Results for crystals of three elements: Young's modulus and elastic constant C12

This table collects calculated Young's modulus and elastic constant C12 for 19 crystals of three elements. The calculations used MACE-MPA-0 and were carried out in MACE.

```
crystal                Young's modulus (GPa)  C12 (GPa)
VMo3N4 (P-3m1)                           489        281
TaMn2B6 (P6/mmm)                         414        173
B5SbN6 (P3m1)                            306        161
VAl3O6 (R3)                              284        168
Sc3AlO6 (R3)                             231        143
YInN2 (P4/mmm)                           228         68
AlIr2Si2 (P-3m1)                         195        144
GaInO3 (R32)                             190        148
TaAgRu2 (Heusler)                        176        192
NiCu3Ru (I4mm)                           164        113
SiPbC2 (P3m1)                            140         90
TiInO3 (R3c)                             137        153
Al6P2C3 (R-3m)                           121         92
ZrHfZn (I4mm)                            110         70
La5YO9 (R3)                               82        117
InAsO3 (R3m)                              66         91
Mg4BeSe5 (I-4)                            59         37
AlCoNi (half-Heusler)                     53        113
BaAuBi (P6_3/mmc)                         49         31
```

The largest and smallest values of Young's modulus are found for VMo3N4 (489 GPa) and BaAuBi (49 GPa) respectively. There is a positive tendency: where the elastic constant C12 is higher, the Young's modulus is usually higher.

Compare La5YO9 and YInN2: the elastic constant C12 is 117 GPa for La5YO9 and 68 GPa for YInN2, so La5YO9 has the higher elastic constant C12. Its Young's modulus is nevertheless lower, at 82 GPa against 228 GPa. The tendency also fails for TaAgRu2 relative to Sc3AlO6. The elastic constant C12 of TaAgRu2 is higher (192 GPa compared with 143 GPa), whereas its Young's modulus is lower, with 176 GPa compared with 231 GPa. Crystals that contain nitrogen, 3 in total, average 341 GPa in Young's modulus, compared with 154 GPa for the remaining ones.